Here are 10 crystals of three elements with their effective electron mass and minimum direct gap, calculated with mBJ using VASP 6.6.1. These calculations start from structures that had already been relaxed with PBEsol. Only the mean atomic mass is not a result of the calculations, since it follows from the formula.

```
crystal   structure  electron mass (mₑ)  minimum direct gap (eV)  mean atomic mass (u)
MgZnSe2        P3m1               0.224                    3.098                 61.91
Si3GeO8          C2               0.840                    7.143                 23.74
ZrSiO4         Cmmm               0.734                    2.672                 30.55
WPbO5            Pm               0.461                    2.230                 67.29
NaInO2         R-3m               0.432                    4.334                 42.45
Si2SnO6        C222               0.809                    5.465                 30.10
Ca4Te3Se      Pm-3m               0.400                    2.153                 77.76
Mg2SnS3       P-3m1               0.504                    2.220                 43.92
ScGaN2         R-3m               0.617                    3.757                 35.67
K2Sn2Se5       C2/c               0.626                    1.766                 78.94
```

Crystals with a larger effective electron mass mostly have a lower mean atomic mass, though not in every case. Compare K2Sn2Se5 with NaInO2. The effective electron mass of K2Sn2Se5 is larger (0.626 mₑ against 0.432 mₑ), and still its mean atomic mass of 78.94 u is higher than that of NaInO2, which is 42.45 u.